For this exercise we took 8 crystals that contain oxygen and calculated their maximum atomic spin moments with vdW-DF-C09, using SIESTA. The results are in the table. The structures used here came from an earlier relaxation with PBE. Unlike the other columns, the mean atomic mass needed no calculation. We worked it out from the formula.

```
crystal	structure	mean atomic mass (u)	max. spin moment of an atom (μB)
ZrTi2PbO6	R32	49.0	0.59
Sr2RuO4	I4/mmm	48.6	0.00
Nb3VO8	Cmmm	38.1	1.92
TiTaO4	Cmmm	48.8	0.47
FeAgO2	Cmcm	48.9	3.72
HfV2O6	C222	41.8	0.92
TiFe2BiO6	R3	46.5	3.66
CrAuO2	R-3m	70.2	2.81
```

The maximum atomic spin moment was largest for FeAgO2 at 3.72 μB and smallest for Sr2RuO4 at 0.00 μB. Sorting the crystals by maximum atomic spin moment did not put the mean atomic mass in any clear order.